Table of maximum gap near the Fermi level, change in volume per atom and distance to the site's neighbours for point defects in crystals that contain sulfur

Calculations with PBEsol in VASP 6.6.1 gave the maximum gap near the Fermi level, change in volume per atom and distance to the site's neighbours of 13 point defects in crystals that contain sulfur, which are collected in this table.

\begin{tabular}{lrrrrr}
\hline
crystal & crystal structure & defect & max. gap near the Fermi level (eV) & change in volume (\%) & mean distance to neighbours (Å) \\
\hline
Na6S5O & P3 & Sr-doped, cell of 36 atoms & 0.26 & 0.199 & 2.393 \\
Zn2CdHgS4 & R3m & Se-doped, cell of 32 atoms & 0.51 & 0.890 & 2.549 \\
ZrSn3S8 & R-3m & 8.33\% Ga & 0.57 & -1.040 & 2.490 \\
AlCuTeS & I2\_12\_12\_1 & Cd-doped, cell of 32 atoms & 0.59 & 1.184 & 2.636 \\
Zn4SeS3 & P-43m & Fe-doped, cell of 32 atoms & 0.69 & -0.251 & 2.319 \\
ZnCd5Se2S4 & Cm & Br-doped, cell of 24 atoms & 0.81 & 3.387 & 2.821 \\
Mg2Hg2SeS3 & Fmm2 & Br-doped, cell of 32 atoms & 0.87 & 2.557 & 2.880 \\
CdS & wurtzite & 12.5\% Sb & 1.10 & 0.477 & 2.703 \\
Zn2SeS & P3m1 & 8.33\% P & 1.35 & 0.009 & 2.301 \\
VTl3S4 & I-43m & I-doped, cell of 32 atoms & 1.64 & 2.729 & 2.579 \\
Al2CdS4 & spinel & 25\% Mg & 2.05 & 2.264 & 2.539 \\
MgZn3S4 & Pm & Cl-doped, cell of 32 atoms & 2.18 & 2.329 & 2.572 \\
KLaSiS4 & P2\_1/m & 6.25\% Cl & 2.50 & 0.617 & 2.254 \\
\hline
\end{tabular}

No crystal in the table had a distance to the site's neighbours above that of Br-doped Mg2Hg2SeS3, which was 2.880 Å, or below that of KLaSiS4 with 6.25% Cl, which was 2.254 Å. Where the change in volume per atom was larger, the distance to the site's neighbours was usually larger too. One counterexample was Al2CdS4 with 25% Mg, whose change in volume per atom of 2.264 % was larger than that of CdS with 12.5% Sb, at 0.477 %. Its distance to the site's neighbours, 2.539 Å, was nevertheless smaller than the 2.703 Å found for CdS with 12.5% Sb.